Table of crystals that contain zinc with their Young's modulus and bulk modulus

Here we compare 13 crystals that contain zinc by their Young's modulus and bulk modulus. All values come from calculations with MACE-MPA-0 in MACE 0.3.16.

| crystal | Young's modulus (GPa) | bulk modulus (GPa) |
|---|---|---|
| Zn2Co6BN (P4/mmm) | 223 | 201.7 |
| Hf2ZnHgO6 (R32) | 198 | 173.8 |
| ZnIn2O4 (spinel) | 150 | 134.8 |
| Ti2ZnCdO6 (R3) | 130 | 157.0 |
| Zn3CdSn2O8 (Pm) | 108 | 132.3 |
| ZnCo2Se4 (spinel) | 100 | 87.2 |
| HfTiZnPd (P4/mmm) | 91 | 111.4 |
| CaZn3O4 (I-42m) | 79 | 108.4 |
| MgZn2CdO4 (P1) | 73 | 96.2 |
| Zn4TeS3 (Cm) | 68 | 58.8 |
| CaZnCd2O4 (P1) | 56 | 84.9 |
| ZnCd2S3 (P3m1) | 49 | 54.2 |
| ZnAu2Sn2Pb (R3m) | 26 | 50.3 |

Of all entries, Zn2Co6BN has the highest Young's modulus, at 223 GPa, and ZnAu2Sn2Pb the lowest Young's modulus, at 26 GPa. The Young's modulus and the bulk modulus tend to rise together: a higher Young's modulus usually comes with a higher bulk modulus. ZnCo2Se4 runs against this tendency: its Young's modulus is higher than that of CaZn3O4 (100 GPa against 79 GPa), yet its bulk modulus is lower (87.2 GPa against 108.4 GPa).